On the elastic constant C11, shear modulus and minimum direct gap of crystals of three elements

The table that follows gives calculated values of elastic constant C11, shear modulus and minimum direct gap for 13 crystals of three elements. All calculations were run in SIESTA with PBEsol+D3(BJ).

| crystal | structure | C11 (GPa) | shear modulus (GPa) | minimum direct gap (eV) |
|---|---|---|---|---|
| Cd4HgSe5 | I-4m2 | 79.7 | 13 | 0.3 |
| CdSnO3 | R32 | 253.3 | 51 | 0.5 |
| Al2SbAs | R3m | 115.6 | 33 | 0.6 |
| Ca2ZnN2 | I4/mmm | 180.2 | 49 | 0.9 |
| GaInS2 | R3m | 96.6 | 25 | 1.0 |
| MgCd4Se5 | I-4m2 | 79.3 | 14 | 1.0 |
| In3BP4 | P-43m | 121.7 | 41 | 1.0 |
| ZnSnO3 | R32 | 280.7 | 62 | 1.2 |
| Cs4SeS4 | P-43m | 37.1 | 8 | 1.5 |
| LaAgF4 | R-3m | 137.2 | 23 | 2.4 |
| NaCdF3 | cubic perovskite | 139.0 | 17 | 4.5 |
| Ca2MgO3 | P-3m1 | 242.7 | 91 | 4.5 |
| RbLaF4 | R-3m | 97.7 | 25 | 6.5 |

No crystal in the table exceeds Ca2MgO3 in shear modulus (91 GPa), and none falls below Cs4SeS4 (8 GPa). Where the elastic constant C11 is higher, the shear modulus is usually higher too. Counter to this trend, the elastic constant C11 of NaCdF3 (139.0 GPa) is higher than that of Al2SbAs (115.6 GPa), and yet the shear modulus of NaCdF3 (17 GPa) is lower than that of Al2SbAs (33 GPa). Taken together, the 3 crystals that contain oxygen reach a mean shear modulus of 68 GPa. For the remaining crystals the mean is 25 GPa.